**The net spin moment per atom and Fermi velocity of crystals of two elements**

Below you will find 11 crystals of two elements, each with its net spin moment per atom and Fermi velocity. These numbers were calculated, not measured: the method is RPBE, and the program is VASP. Before these calculations, the crystal structures had been relaxed with a different method, PBE.

```
crystal,structure,net moment per atom (μB),mean Fermi velocity (×10⁵ m/s)
MnFe3,Cmmm,1.852,3.0
CoAg,WC type,0.880,3.6
Co2Rh,CdI2 type,1.388,3.2
CoCu2,I4/mmm,0.541,3.5
CoPd,R-3m,1.079,3.4
MnNi,CsCl type,2.193,3.3
MnPt3,Cu3Au type,1.085,4.2
CoRh,WC type,1.270,3.7
CoCu3,R-3m,0.398,4.5
MnRu3,Cmmm,1.048,3.3
NiAg,P4/mmm,0.166,2.6
```

Of all the crystals in the table, CoCu3 has the highest Fermi velocity, 4.5 ×10⁵ m/s, and NiAg has the lowest, 2.6 ×10⁵ m/s. The Fermi velocity does not follow the net spin moment per atom in any clear way for these crystals. A similar net spin moment per atom does not mean a similar Fermi velocity: CoPd and MnPt3 have 1.079 μB and 1.085 μB, but 3.4 ×10⁵ m/s and 4.2 ×10⁵ m/s.